Below are the work function, mean nearest-neighbour distance and net spin moment per atom of 12 films that contain nickel, each calculated with PBE using VASP 6.6.1.

| crystal | crystal structure | film | work function (eV) | mean nearest-neighbour distance (Å) | net moment per atom (μB) |
|---|---|---|---|---|---|
| Mn2Fe2Ni(001) | – | 7 Å, Mn at the surface | 3.689 | 2.51 | 2.8 |
| Fe4Ni(001) | – | 7 Å, Fe at the surface | 3.823 | 2.44 | 2.4 |
| FeCoNi(100) | Imm2 | 3.7 Å | 4.308 | 2.35 | 1.8 |
| Mn2ZnNi(110) | P4/mmm | 4.1 Å | 4.361 | 2.47 | 2.1 |
| MnNi2Sn(110) | Heusler | 8.6 Å | 4.385 | 2.54 | 1.1 |
| FeNi3Pt2(110) | – | 12 Å, Fe at the surface | 4.528 | 2.54 | 1.0 |
| CrNiTe2(010) | Imm2 | 11.4 Å | 4.548 | 2.63 | 0.8 |
| CoNiPd(100) | I4mm | 5.3 Å | 4.568 | 2.42 | 1.0 |
| Fe2Ni(001) | I4/mmm | 22.2 Å | 4.603 | 2.49 | 1.9 |
| NiPd(11-20) | R-3m | 9.4 Å | 4.605 | 2.54 | 0.5 |
| NiCuAuPt3(100) | – | 9 Å, Ni at the surface | 4.899 | 2.56 | 0.2 |
| NiAu2Pd(110) | P4/mmm | 6.2 Å | 5.164 | 2.66 | 0.2 |

NiAu2Pd(110) has the largest work function here (5.164 eV), while Mn2Fe2Ni(001) has the smallest (3.689 eV). As a rule, the net spin moment per atom is smaller where the work function is larger, with some exceptions. I note an exception in Fe2Ni(001) and FeNi3Pt2(110). The work function is 4.603 eV for Fe2Ni(001) and 4.528 eV for FeNi3Pt2(110), and the net spin moment per atom is 1.9 μB and 1.0 μB, so the net spin moment per atom of Fe2Ni(001) is larger.